## Crystals that contain niobium: elastic constant C12, minimum optical phonon frequency and shear modulus

The values in the following table, the elastic constant C12, minimum optical phonon frequency and shear modulus of 17 crystals that contain niobium, were obtained from PET-OMat-S calculations in UPET.

```
crystal,structure,C12 (GPa),min. optical phonon at Γ (cm⁻¹),shear modulus (GPa)
Zr2NbMo3N6,P3m1,267.8,67,51
ZrTa2Nb2WN6,P-6,207.9,156,158
Zr2HfNbO8,P-4m2,207.1,15,50
TaNbW2,P4/mmm,204.0,131,61
Ta2Nb2VN5,P-6m2,180.3,79,211
TaNbC2,R-3m,173.7,93,172
TiNb3C2N2,P-6m2,167.9,95,116
Ta3Nb2,I4/mmm,155.3,55,21
TiNb2CN2,P-6m2,154.1,145,164
Zr2Nb2WC5,R-3m,150.5,60,163
Zr4NbCrN6,P-3m1,149.9,90,128
NbAlCu2,P4/mmm,124.4,149,64
Ti2NbPt,Heusler,113.5,163,63
Nb6AlPt,Pm-3,104.7,102,61
YNbFe4,F-43m,88.3,125,49
Nb3Co,Pm-3n,87.0,121,83
Ba2YNbO6,Fm-3m,69.1,-77,77
```

Knowing the shear modulus of one of these crystals tells us little about its minimum optical phonon frequency. At 163 cm⁻¹, the minimum optical phonon frequency of Ti2NbPt is the highest in the table. At the other end stands Ba2YNbO6, whose minimum optical phonon frequency of -77 cm⁻¹ is the lowest.

The phonon frequencies are listed in the table, where an imaginary frequency appears as a negative value. A structure with such a value is not stable in this form.